Calculated values of work function and mean nearest-neighbour distance for films with (11-20) faces

We calculate the work function and mean nearest-neighbour distance of 11 films with (11-20) faces with PBEsol in GPAW, and the table below gives the results.

| crystal | crystal structure | film | work function (eV) | mean nearest-neighbour distance (Å) |
|---|---|---|---|---|
| Ta2NbB6(11-20) | – | 9 Å, Nb at the surface | 4.702 | 1.97 |
| LuB2(11-20) | P6/mmm | 9.6 Å | 3.464 | 2.03 |
| MoC(11-20) | WC type | 10.1 Å | 4.306 | 2.12 |
| HfC(11-20) | P6_3mc | 9.5 Å | 3.220 | 2.16 |
| FeNi(11-20) | WC type | 8.6 Å | 4.405 | 2.43 |
| NiRuGe4(11-20) | R-3m | 8.1 Å | 4.615 | 2.43 |
| VSe(11-20) | – | 7 Å, Se at the surface | 4.381 | 2.47 |
| AlCu(11-20) | – | 8 Å, Al at the surface | 4.177 | 2.48 |
| InSb2P3(11-20) | P-6m2 | 6.9 Å | 4.477 | 2.50 |
| NiAuPdSn(11-20) | P3m1 | 6.0 Å | 4.654 | 2.50 |
| CuAuSn2(11-20) | P-3m1 | 6.3 Å | 4.449 | 2.65 |

For these crystals, the mean nearest-neighbour distance tells us little about the work function: the two show no clear relation. The mean nearest-neighbour distance ranges from 1.97 Å for Ta2NbB6(11-20) to 2.65 Å for CuAuSn2(11-20).